Results for crystals that contain arsenic: minimum direct gap and lattice thermal conductivity at 300 K

The following table holds minimum direct gap and lattice thermal conductivity at 300 K of 10 crystals that contain arsenic, as computed with PBEsol in the unnamed code.

| crystal | structure | minimum direct gap (eV) | lattice thermal conductivity at 300 K (W/(m K)) |
|---|---|---|---|
| AlGa2InAs4 | Amm2 | 0.3 | 19 |
| In5AsP4 | Imm2 | 0.3 | 33 |
| GaAs | zinc blende | 0.4 | 38 |
| GaInAsP | Pmc2_1 | 0.5 | 22 |
| Ga3AlAs4 | P3m1 | 0.6 | 29 |
| AlGa3As2P2 | R3m | 1.1 | 30 |
| Al3InAs4 | Amm2 | 1.1 | 23 |
| GaAl3As4 | R3m | 1.2 | 37 |
| Al5As4P | Imm2 | 1.3 | 40 |
| Al4CdAs4Se | R3m | 1.4 | 12 |

Al5As4P has the highest lattice thermal conductivity at 300 K in the table, at 40 W/(m K), and Al4CdAs4Se the lowest, at 12 W/(m K). The minimum direct gap and the lattice thermal conductivity at 300 K vary here without any clear connection.